Table of density of states near the Fermi level and formation energy for crystals that contain oxygen

This table contains 7 crystals that contain oxygen. Their density of states near the Fermi level and formation energy were not taken from experiment but calculated with r2SCAN in the unnamed plane-wave code.

```
crystal             DOS within 0.2 eV of the Fermi level (states/eV per atom)  formation energy (eV/atom)
IrO2 (fluorite)                                                           0.5                       -0.48
FePbO2 (Cmcm)                                                             0.3                       -1.05
NiMoO3 (R-3)                                                              0.3                       -1.63
TaWO4 (Cmmm)                                                              0.5                       -2.37
ZrNbO4 (P4/mmm)                                                           0.8                       -3.10
SrSc2NbO6 (R32)                                                           0.5                       -3.14
Ba2HfNbO6 (P4/mmm)                                                        0.3                       -3.36
```

Within this set of crystals, the formation energy cannot be inferred from the density of states near the Fermi level, since no clear connection between the two is present. Of the crystals listed, 3 contain niobium. Their mean formation energy is -3.20 eV/atom, against -1.38 eV/atom for the remaining entries. Of all entries, IrO2 has the highest formation energy, at -0.48 eV/atom, and Ba2HfNbO6 the lowest, at -3.36 eV/atom.